# Calculated transverse speed of sound, longitudinal speed of sound and mean nearest-neighbour distance for crystals that contain iodine

The table below lists the transverse speed of sound, longitudinal speed of sound and mean nearest-neighbour distance of 9 crystals that contain iodine, all calculated with MACE-MPA-0+D3(BJ) in MACE 0.3.16.

```
crystal	transverse speed of sound (km/s)	longitudinal speed of sound (km/s)	mean nearest-neighbour distance (Å)
Cs2GeI6 (Fm-3m)	0.867	1.864	3.074
K2PtI4 (P4/mmm)	1.235	2.102	2.923
Cs2TeI6 (Fm-3m)	1.132	2.111	3.228
K2PtI2Br2 (Cmmm)	1.296	2.180	2.770
K2PtI3Br (Amm2)	1.280	2.187	2.799
K2PtIBr3 (Amm2)	1.302	2.326	2.750
RbPbI3 (cubic perovskite)	1.197	2.423	3.410
AgBiAsI (R3m)	1.046	2.545	2.887
Ba2C2S2IN2Cl (Pm)	1.645	3.497	2.038
```

- On the whole, a larger mean nearest-neighbour distance goes along with a lower transverse speed of sound in this set.
- This does not hold for RbPbI3 and Cs2GeI6: the mean nearest-neighbour distance of RbPbI3 is larger (3.410 Å compared with 3.074 Å), but its transverse speed of sound is higher, 1.197 km/s against 0.867 km/s.
- RbPbI3 has the largest mean nearest-neighbour distance in the table at 3.410 Å, while Ba2C2S2IN2Cl has the smallest at 2.038 Å.